# Calculated minimum direct gap and electron affinity, films with (11-20) faces

This data set holds 12 films with (11-20) faces with their minimum direct gap and electron affinity, all calculated with LDA using SIESTA.

| crystal | crystal structure | film | minimum direct gap (eV) | electron affinity (eV) |
|---|---|---|---|---|
| GaAlN2(11-20) | P3m1 | 4.7 Å | 1.7 | 4.0 |
| ZnHgTeSe(11-20) | P3m1 | 6.4 Å | 1.8 | 3.7 |
| Ge3Sn(11-20) | R3m | 6.4 Å, H-capped | 1.4 | 3.7 |
| SrCdF4(11-20) | R-3m | 4.0 Å | 4.7 | 2.7 |
| InAs(11-20) | wurtzite | 8.6 Å | 1.2 | 4.1 |
| GaInSbAs(11-20) | R3m | 4.3 Å | 1.6 | 3.7 |
| Li2S(11-20) | P6_3/mmc | 7.8 Å | 3.3 | 1.8 |
| Ba2PCl(11-20) | R-3m | 4.6 Å | 1.9 | 0.9 |
| CdHgS2(11-20) | R3m | 8.3 Å | 1.3 | 4.5 |
| AlGa2As3(11-20) | – | 8 Å, As at the surface | 1.4 | 4.2 |
| VTlC2(11-20) | R3m | 7.0 Å | 0.4 | 4.0 |
| Al4PN3(11-20) | P3m1 | 6.5 Å | 1.5 | 3.5 |

The electron affinity was largest for CdHgS2(11-20) and smallest for Ba2PCl(11-20), with values of 4.5 eV and 0.9 eV. A larger minimum direct gap tended to go with a smaller electron affinity in this table. GaAlN2(11-20) and Ge3Sn(11-20) did not fit this. The minimum direct gap of GaAlN2(11-20) was larger (1.7 eV against 1.4 eV), but its electron affinity, 4.0 eV, was larger than the 3.7 eV of Ge3Sn(11-20). Likewise, AlGa2As3(11-20) had a larger minimum direct gap than VTlC2(11-20), 1.4 eV compared with 0.4 eV. Its electron affinity, at 4.2 eV, was nevertheless larger than the 4.0 eV recorded for VTlC2(11-20).